Point defects in crystals that contain oxygen: density of states near the Fermi level and maximum atomic spin moment

Each of the 7 point defects in crystals that contain oxygen below appears with its density of states near the Fermi level and maximum atomic spin moment, computed with LAK in VASP 6.6.1. Structural relaxation preceded the calculations and was done with PBEsol.

| crystal | crystal structure | defect | DOS within 0.4 eV of the Fermi level (states/eV per atom) | max. spin moment of an atom (μB) |
|---|---|---|---|---|
| Ba2TaFeO6 | P4/mmm | 16.7% N | 0.093 | 3.45 |
| MnO2 | P4_2/mnm | Mn vacancy, cell of 23 atoms | 0.445 | 2.68 |
| CrO2 | P4_2/mnm | Cr vacancy, cell of 23 atoms | 0.305 | 2.19 |
| Sr2HfRuO6 | I4/m | 16.7% N | 0.080 | 1.77 |
| HfTiV2O8 | Pm | 12.5% Cl | 0.119 | 1.65 |
| VO2 | P4_2/mnm | O vacancy, cell of 23 atoms | 0.344 | 1.43 |
| Sr2TiRuO6 | I4/m | 8.33% F | 0.192 | 1.32 |

Among these crystals, the largest maximum atomic spin moment belongs to Ba2TaFeO6 with 16.7% N, at 3.45 μB, and the smallest to Sr2TiRuO6 with 8.33% F, at 1.32 μB. No clear connection between maximum atomic spin moment and density of states near the Fermi level appears in these data.